Calculated ionisation energy, electron affinity and minimum direct gap for films that contain nitrogen

This data set lists the ionisation energy, electron affinity and minimum direct gap of 7 films that contain nitrogen, all calculated with r2SCAN+D3(BJ) in VASP. The crystal structures had been relaxed with PBE before these calculations were made.

| crystal | crystal structure | film | ionisation energy (eV) | electron affinity (eV) | minimum direct gap (eV) |
|---|---|---|---|---|---|
| Si3N4(0001) | P6_3/m | 5.9 Å | 6.396 | 3.703 | 2.7 |
| Ge3N4(0001) | P6_3/m | 7.8 Å | 6.185 | 5.154 | 1.0 |
| GaN(10-10) | wurtzite | 11.2 Å | 5.905 | 4.093 | 1.8 |
| Al2GaAs2N(100) | Imm2 | 7.6 Å | 5.454 | 3.740 | 1.7 |
| In2PN(11-20) | P3m1 | 7.8 Å | 5.448 | 4.606 | 0.8 |
| Zn3Si2GeN6(10-10) | P31m | 9.4 Å | 5.298 | 4.285 | 1.0 |
| Ga3InN4(10-10) | – | 11 Å, In at the surface | 4.897 | 4.268 | 0.6 |

Crystals with a higher ionisation energy mostly have a larger minimum direct gap as well, though not in every case. Compare Ge3N4(0001) with Al2GaAs2N(100). Although Ge3N4(0001) has the higher ionisation energy (6.185 eV, against 5.454 eV for Al2GaAs2N(100)), its minimum direct gap of 1.0 eV is smaller than the 1.7 eV of Al2GaAs2N(100). The highest ionisation energy in the table belongs to Si3N4(0001), at 6.396 eV. The lowest belongs to Ga3InN4(10-10), at 4.897 eV.